For 15 crystals of space group I4/mmm, the table gives the density of states near the Fermi level and mean nearest-neighbour distance as calculated with LDA in SIESTA 5.4.2. The column of mean atomic mass is derived from the formula rather than calculated.

| crystal | DOS within 0.2 eV of the Fermi level (states/eV per atom) | mean nearest-neighbour distance (Å) | mean atomic mass (u) |
|---|---|---|---|
| SrFePbBi | 1.21 | 2.9366 | 139.91 |
| Mn2TlS2 | 0.86 | 2.3949 | 75.68 |
| Pt3Mo | 0.75 | 2.7173 | 170.30 |
| CsRe2P2 | 0.72 | 2.6274 | 113.46 |
| Ti2Cd | 0.68 | 2.7783 | 69.38 |
| Pt3Re | 0.64 | 2.7139 | 192.86 |
| ZnBi2 | 0.54 | 3.0016 | 161.11 |
| CaCo2Ge2 | 0.45 | 2.4433 | 60.64 |
| Ti3Nb2N5 | 0.42 | 2.1034 | 39.94 |
| Hf2MoSi6 | 0.38 | 2.6220 | 69.05 |
| Al2Pt | 0.23 | 2.5694 | 83.01 |
| Zr3C2N | 0.23 | 2.2971 | 51.95 |
| SnH2 | 0.21 | 2.2710 | 40.24 |
| ZrH2 | 0.19 | 2.0551 | 31.08 |
| Na5Cd2As3 | 0.06 | 2.8703 | 56.45 |

The density of states near the Fermi level of SrFePbBi, 1.21 states/eV per atom, is the highest in the table, and that of Na5Cd2As3, 0.06 states/eV per atom, is the lowest. As a tendency, crystals whose mean atomic mass is higher also have a higher density of states near the Fermi level. A counterexample is Pt3Re, whose mean atomic mass of 192.86 u is higher than the 75.68 u of Mn2TlS2, while its density of states near the Fermi level, 0.64 states/eV per atom, is lower than the 0.86 states/eV per atom found for Mn2TlS2.